**The outward shift of the neighbours, maximum shift of a host atom and maximum gap near the Fermi level of point defects in crystals that contain carbon**

The table below lists the outward shift of the neighbours, maximum shift of a host atom and maximum gap near the Fermi level of 16 point defects in crystals that contain carbon, all calculated at the r2SCAN level with the unnamed code.

| crystal | crystal structure | defect | mean outward shift of neighbours (Å) | max. shift of a host atom (Å) | max. gap near the Fermi level (eV) |
|---|---|---|---|---|---|
| Si3SnC4 | P-43m | Si-on-C antisite, cell of 64 atoms | 0.25 | 0.26 | 1.3 |
| Y2CN2O2 | P6_3/mmc | C vacancy, cell of 41 atoms | -0.59 | 0.59 | 2.7 |
| K2CO3 | C2/c | C vacancy, cell of 35 atoms | -0.34 | 0.63 | 3.2 |
| ZnCdC2O6 | R-3 | C vacancy, cell of 39 atoms | -0.04 | 0.14 | 1.8 |
| C | diamond | C vacancy, cell of 53 atoms | 0.12 | 0.12 | 2.2 |
| Si4SnC5 | P3m1 | Si-on-Sn antisite, cell of 40 atoms | -0.18 | 0.24 | 1.3 |
| Si5GeC4 | I-4 | Ge-on-Si antisite (4-fold site), cell of 40 atoms | 0.08 | 0.08 | 1.2 |
| CsCuC2 | P4_2/mmc | Cu vacancy, cell of 31 atoms | -0.01 | 0.12 | 1.9 |
| B4C | R-3m | C vacancy (2-fold site), cell of 59 atoms | 0.28 | 0.28 | 0.4 |
| ScGa3C3 | P6_3/mmc | Ga vacancy (4-fold site), cell of 55 atoms | 0.08 | 0.32 | 0.7 |
| SiC4 | R-3m | Si vacancy, cell of 69 atoms | -0.08 | 0.20 | 1.2 |
| HfSiC2 | P6_3mc | Si-on-C antisite (next to 1 Hf and 3 Si), +0.8% biaxial strain in the (0001) plane, cell of 32 atoms | 0.29 | 0.71 | 1.0 |
| MnCO3 | R-3c | C vacancy, cell of 39 atoms | 0.41 | 0.47 | 1.1 |
| HC2N3 | Cmc2_1 | H vacancy, cell of 47 atoms | 0.07 | 0.15 | 3.6 |
| SiC | wurtzite | C-on-Si antisite, −0.75% biaxial strain in the (0001) plane, cell of 48 atoms | -0.20 | 0.21 | 2.6 |
| ScAl3C3 | P6_3/mmc | Sc vacancy, cell of 55 atoms | 0.10 | 0.31 | 0.5 |

The outward shift of the neighbours and the maximum gap near the Fermi level broadly move in opposite directions: where the one is larger, the other is usually smaller. Compare the C vacancy in C with the Si vacancy in SiC4. With 0.12 Å against -0.08 Å, the C vacancy in C has a larger outward shift of the neighbours, yet its maximum gap near the Fermi level of 2.2 eV is larger than the 1.2 eV of the Si vacancy in SiC4. Likewise, the H vacancy in HC2N3 has a larger outward shift of the neighbours than the Si-on-Sn antisite in Si4SnC5 (0.07 Å and -0.18 Å respectively), but the maximum gap near the Fermi level of the H vacancy in HC2N3, at 3.6 eV, is larger than that of the Si-on-Sn antisite in Si4SnC5, at 1.3 eV. The maximum gap near the Fermi level is largest for the H vacancy in HC2N3, with 3.6 eV, and smallest for the C vacancy in B4C, with 0.4 eV.